**Minimum direct gaps for a set of crystals that contain bismuth**

The minimum direct gaps in the following table were computed in SIESTA with optB88-vdW, for 11 crystals that contain bismuth. The structures used here come from an earlier relaxation with PBE+D3(BJ), not with the method used for these values. The mean atomic mass in the table is not a result of the calculations. It follows directly from the formula.

| crystal | structure | minimum direct gap (eV) | mean atomic mass (u) |
|---|---|---|---|
| Bi2TeSeS | R3m | 0.208 | 131.3 |
| Bi3SbTe5Se | Cm | 0.216 | 146.6 |
| BiSbTe2Se | Cm | 0.239 | 133.0 |
| Bi4Te3S3 | R3m | 0.301 | 131.5 |
| BiSbTeSe2 | R3m | 0.396 | 123.3 |
| BiSbTe2S | R3m | 0.545 | 123.6 |
| BiI | C2/m | 0.623 | 167.9 |
| TiBiO3 | R-3 | 0.851 | 61.0 |
| InBiTeSe2 | R3m | 1.128 | 121.9 |
| Zn3Bi2S2Cl8 | C2/m | 2.642 | 64.1 |
| AlBiO3 | R-3 | 3.165 | 56.8 |

- The minimum direct gap ranges from 0.208 eV for Bi2TeSeS to 3.165 eV for AlBiO3.
- There is a general tendency for the mean atomic mass to fall as the minimum direct gap rises, though not in every case.
- BiI and Bi2TeSeS go against this. The minimum direct gap of BiI is larger (0.623 eV against 0.208 eV), but its mean atomic mass is higher than that of Bi2TeSeS (167.9 u against 131.3 u).